For 10 crystals of space group I-4 we calculated the volume per atom, density and band gap with HSE06, using VASP 6.6.1. The results are collected in the table below. Unlike the other columns, the mean atomic mass needs no calculation, since the formula alone determines it.

```
crystal      volume per atom (Å³)  density (g/cm³)  band gap (eV)  mean atomic mass (u)
GaAuHg2Te4                   32.7              7.5          0.000                 147.3
GaAgHg2Te4                   33.0              6.9          0.459                 136.1
GaCuHg2Te4                   31.2              7.0          0.564                 130.6
AlCdAgHgTe4                  33.0              6.0          1.355                 119.8
ZnCdSn2Sb4                   33.1              5.7          0.309                 112.8
CdAgAuSiSe4                  25.6              6.2          0.983                  95.2
Zn2AlCuTe4                   28.2              5.4          2.030                  91.5
SiPbO4                       18.6              4.5          3.619                  49.9
ZnAgAsO4                     15.2              4.9          2.813                  44.6
Zn4SiGeO8                    11.9              4.9          4.252                  35.0
```

The largest volume per atom in the table belongs to ZnCdSn2Sb4, and the smallest volume per atom belongs to Zn4SiGeO8. In most rows, a larger band gap is paired with a smaller volume per atom. Treat this as a tendency, not a rule. When AlCdAgHgTe4 and GaCuHg2Te4 are compared, the tendency is reversed: AlCdAgHgTe4 has the larger band gap, 1.355 eV against 0.564 eV, yet its volume per atom is larger, 33.0 Å³ against 31.2 Å³.